Point defects in crystals that contain silicon: calculated change in volume per atom and distance to the site's neighbours

Listed below are 15 point defects in crystals that contain silicon together with their change in volume per atom and distance to the site's neighbours, as calculated with PBEsol in the unnamed code.

| crystal | crystal structure | defect | change in volume (%) | mean distance to neighbours (Å) |
|---|---|---|---|---|
| Si2GeSnC2 | Imm2 | B-doped, cell of 30 atoms | −1.288 | 1.6007 |
| HfSiO4 | P2_1 | Fe-doped, cell of 24 atoms | 3.744 | 1.7642 |
| SiC | R3m | 12.5% Ga | 2.222 | 1.9994 |
| ZnSiN2 | I-42d | Li-doped, cell of 32 atoms | −0.151 | 2.0550 |
| Si2Ge | P3m1 | B-doped, cell of 54 atoms | −1.736 | 2.0776 |
| TiSi3O8 | P2/m | Yb-doped, cell of 48 atoms | 2.254 | 2.1034 |
| CaSi2 | R-3m | Ni-doped, −1.2% biaxial strain in the (0001) plane, cell of 48 atoms | −0.315 | 2.2454 |
| CdAg2SiS4 | Pmn2_1 | Zn-doped, cell of 32 atoms | −1.700 | 2.3537 |
| Si2Ge7Sn | R3m | P-doped, cell of 30 atoms | −0.319 | 2.4233 |
| RuSi | CsCl type | Cu-doped, cell of 32 atoms | 0.012 | 2.5086 |
| Cr3Si | Pm-3n | Ga-doped, cell of 32 atoms | 0.560 | 2.5253 |
| Ti3Ta2Si3 | Ama2 | Al-doped, cell of 32 atoms | 0.634 | 2.7487 |
| SiGe4Sn2Pb | Pm | 12.5% Bi | 1.157 | 2.7515 |
| BaPtSi3 | I4mm | Ca-doped, cell of 25 atoms | −1.820 | 3.2905 |
| Sr3SiO | Imma | Ge-doped, cell of 40 atoms | 0.096 | 3.5434 |

In this set, no crystal exceeds Fe-doped HfSiO4 in change in volume per atom (3.744 %), and none falls below Ca-doped BaPtSi3 (−1.820 %). No clear connection between the distance to the site's neighbours and the change in volume per atom emerges from these data. Although B-doped Si2Ge and Yb-doped TiSi3O8 share nearly the same distance to the site's neighbours (2.0776 Å versus 2.1034 Å), they differ clearly in change in volume per atom, at −1.736 % and 2.254 %.